What follows are calculated mean nearest-neighbour distance, density of states near the Fermi level and Fermi velocity for 15 crystals of space group R-3m. I did the calculations in SIESTA 5.4.2 at the LDA level.

```
crystal  mean nearest-neighbour distance (Å)  DOS within 0.2 eV of the Fermi level (states/eV per atom)  mean Fermi velocity (×10⁵ m/s)
SnPb                                   3.389                                                        0.5                           13.74
TlBi                                   3.437                                                        0.6                           10.06
LiBi                                   3.012                                                        0.4                            9.60
Hf2CO                                  2.241                                                        0.3                            7.66
IrRu                                   2.667                                                        0.9                            7.21
Hg2TeSe                                2.866                                                        0.5                            6.47
HgZnTe2                                2.875                                                        0.5                            6.47
Hg2TeS                                 2.796                                                        0.5                            6.04
TaS2                                   2.443                                                        0.5                            5.52
NbW                                    2.769                                                        1.1                            5.06
NbAl                                   2.857                                                        0.7                            5.05
RuMoN2                                 2.123                                                        0.7                            4.74
TaNbGe2                                2.585                                                        0.6                            4.69
TiVC2                                  2.079                                                        0.4                            4.27
MgCoO2                                 2.064                                                        0.7                            1.29
```

Where the mean nearest-neighbour distance is larger, the Fermi velocity is mostly higher as well. I'd point out NbAl and Hf2CO as a counterexample. NbAl has a mean nearest-neighbour distance of 2.857 Å and Hf2CO one of 2.241 Å, while their Fermi velocities are 5.05 ×10⁵ m/s and 7.66 ×10⁵ m/s, so the Fermi velocity of NbAl is lower. Of all the crystals here, TlBi has the largest mean nearest-neighbour distance, 3.437 Å, and MgCoO2 the smallest mean nearest-neighbour distance, 2.064 Å.